For 9 crystals that contain germanium we calculated the formation energy and volume per atom with PBEsol in VASP, and the results are in the table below. The mean atomic mass column is taken from the formula rather than from the calculations. Calculations like these don't tell us whether all of these crystals can actually be made, and some of them exist only on paper.

```
crystal,structure,formation energy (eV/atom),mean atomic mass (u),volume per atom (Å³)
Ti2GeC,P6_3/mmc,-0.9059,45,13.011
HfSi3Ge2C2,R3m,0.0960,54,14.764
Ti3CoPd2Ge3,Amm2,-0.7131,70,14.593
SiGe5Sn2,P3m1,0.0768,79,25.210
Ni4Pt4Si5Ge3,Pm,-0.5821,86,13.882
ScAuGe,P4_222,-0.3384,105,21.038
ScGeSbTe4,P2,-0.3842,107,29.473
Ir7Si2Ge2,P3m1,-0.1407,141,14.971
Ge2Pb9C,P3m1,0.6161,169,33.850
```

The formation energy ranges from -0.9059 eV/atom for Ti2GeC up to 0.6161 eV/atom for Ge2Pb9C. There is a rough trend that the formation energy is higher where the volume per atom is larger. The trend breaks for ScGeSbTe4 and HfSi3Ge2C2. ScGeSbTe4 has a volume per atom of 29.473 Å³ and HfSi3Ge2C2 one of 14.764 Å³, yet the formation energy is -0.3842 eV/atom for ScGeSbTe4 and 0.0960 eV/atom for HfSi3Ge2C2, so lower for ScGeSbTe4. With a volume per atom of 14.764 Å³ for HfSi3Ge2C2 and 14.593 Å³ for Ti3CoPd2Ge3, the two are almost equal there, yet the formation energy is 0.0960 eV/atom against -0.7131 eV/atom.